Calculations with PBE in VASP gave the longitudinal speed of sound, shear modulus, density of states near the Fermi level and transverse speed of sound of 7 crystals that contain platinum shown in the table.

```
crystal                longitudinal speed of sound (km/s)  shear modulus (GPa)  DOS within 0.2 eV of the Fermi level (states/eV per atom)  transverse speed of sound (km/s)
PtSi (wurtzite)                                      3.47                  9.7                                                       0.31                               1.0
InPt2 (cubic Laves)                                  3.53                 29.5                                                       0.79                               1.4
PtSb (NiAs type)                                     3.69                 32.0                                                       0.48                               1.6
Mg2Pt (antifluorite)                                 3.99                 25.8                                                       0.30                               2.0
ZnPt (P4/mmm)                                        4.20                 64.2                                                       0.23                               2.1
MnPtSi (half-Heusler)                                4.34                 28.8                                                       0.43                               1.7
Pd5PtSi3 (Amm2)                                      4.96                 53.0                                                       0.21                               2.3
```

Density of states near the Fermi level: maximum 0.79 states/eV per atom for InPt2, minimum 0.21 states/eV per atom for Pd5PtSi3. A higher density of states near the Fermi level mostly goes with a lower transverse speed of sound. One exception: density of states near the Fermi level is 0.48 states/eV per atom for PtSb and 0.31 states/eV per atom for PtSi, while transverse speed of sound is 1.6 km/s for PtSb and 1.0 km/s for PtSi, so the transverse speed of sound of PtSb is higher despite its higher density of states near the Fermi level.